## Tabulated longitudinal speed of sound, Poisson's ratio and elastic constant C33 for crystals of two elements

Collected below are the longitudinal speed of sound, Poisson's ratio and elastic constant C33 of 6 crystals of two elements, obtained from RPBE calculations carried out with SIESTA 5.4.2.

| crystal | structure | longitudinal speed of sound (km/s) | Poisson's ratio | C33 (GPa) |
|---|---|---|---|---|
| CoAg | WC type | 4.286 | 0.33 | 172.70 |
| CdTe | wurtzite | 3.082 | 0.34 | 55.66 |
| MgTe | wurtzite | 3.708 | 0.34 | 53.05 |
| MgCd3 | P-6m2 | 2.837 | 0.37 | 65.08 |
| RhW | P4/mmm | 5.563 | 0.28 | 478.89 |
| ZnTe | wurtzite | 3.725 | 0.29 | 85.69 |

The elastic constant C33 ranges from 53.05 GPa for MgTe to 478.89 GPa for RhW. Where the elastic constant C33 is higher, the longitudinal speed of sound is usually higher too. A comparison of MgCd3 with MgTe runs the other way. With 65.08 GPa against 53.05 GPa, the elastic constant C33 of MgCd3 is higher, while its longitudinal speed of sound, 2.837 km/s against 3.708 km/s, is lower.